## Crystals of space group Cm, calculated band gap and effective electron mass

Calculations with r2SCAN in VASP 6.6.1 were performed for 13 crystals of space group Cm, and the resulting band gap and effective electron mass are collected in the table below. The geometries were taken from an earlier relaxation with PBEsol.

| crystal | band gap (eV) | electron mass (mₑ) |
|---|---|---|
| WGeO5 | 2.445 | 1.5 |
| Li4SiGeO6 | 4.903 | 0.6 |
| K3TaNb2O9 | 2.445 | 0.5 |
| Ga2BiN3 | 0.808 | 0.5 |
| Al2SiGeO7 | 4.408 | 0.5 |
| Al5Sb2As3 | 1.263 | 0.3 |
| Al3Ga2BN6 | 3.575 | 0.3 |
| Mg2GeSnO6 | 0.868 | 0.3 |
| YInN2 | 1.684 | 0.2 |
| AlIn2N3 | 0.950 | 0.1 |
| AlGa2In3N6 | 1.066 | 0.1 |
| AlIn3SbAsP2 | 0.344 | 0.1 |
| Al2GaInSb4 | 0.804 | 0.1 |

As a rule, the crystals with the larger effective electron mass are also those with the larger band gap. Ga2BiN3 and YInN2 run against this tendency. Although Ga2BiN3 has the larger effective electron mass (0.5 mₑ, compared with 0.2 mₑ for YInN2), its band gap of 0.808 eV is smaller than the 1.684 eV of YInN2. The largest band gap in the table is found for Li4SiGeO6 (4.903 eV), the smallest for AlIn3SbAsP2 (0.344 eV).